Density, volume per atom and formation energy across a set of crystals that contain silicon

None of the values in this table are measured. The density, volume per atom and formation energy of these 14 crystals that contain silicon come from LDA calculations carried out in SIESTA 5.4.2. Do not confuse the mean atomic mass with the calculated values. It is taken from the formula.

| crystal | structure | density (g/cm³) | volume per atom (Å³) | formation energy (eV/atom) | mean atomic mass (u) |
|---|---|---|---|---|---|
| Pt8Si3Ge | Pm | 16.4 | 14.46 | -0.5841 | 143.13 |
| TaIrSi2 | Pmc2_1 | 12.6 | 14.10 | -0.3647 | 107.33 |
| Mn2AuSi | P4/mmm | 11.2 | 12.46 | -0.0646 | 83.73 |
| SiSn | P-6m2 | 4.6 | 26.58 | 0.1306 | 73.40 |
| HfV2WSi4 | Pm | 8.6 | 13.98 | -0.4183 | 72.07 |
| Si2Ge3Sn | I-4m2 | 4.7 | 23.25 | 0.0555 | 65.46 |
| Co2PtRuSi8 | P4/mmm | 6.5 | 13.69 | -0.5019 | 53.22 |
| Hf2Si3C5 | R3m | 6.9 | 12.12 | 0.3793 | 50.13 |
| ZrSi2 | Fddd | 5.1 | 16.01 | -0.6588 | 49.13 |
| SiGe5C4 | Cm | 5.6 | 13.10 | 0.4244 | 43.93 |
| Si3Ge2C | Cmc2_1 | 4.0 | 16.50 | 0.0696 | 40.25 |
| Si7Ge3SnC5 | Pm | 4.5 | 13.56 | 0.4033 | 37.08 |
| SnSiO4 | P321 | 3.0 | 19.19 | -2.2060 | 35.13 |
| Mg4SiGe2SnN8 | P1 | 4.4 | 11.89 | -1.0839 | 31.33 |

Knowing the formation energy of a crystal here tells you little about its volume per atom. Keep in mind that such calculations say nothing about whether every one of these crystals can actually be made, and some are known only on paper.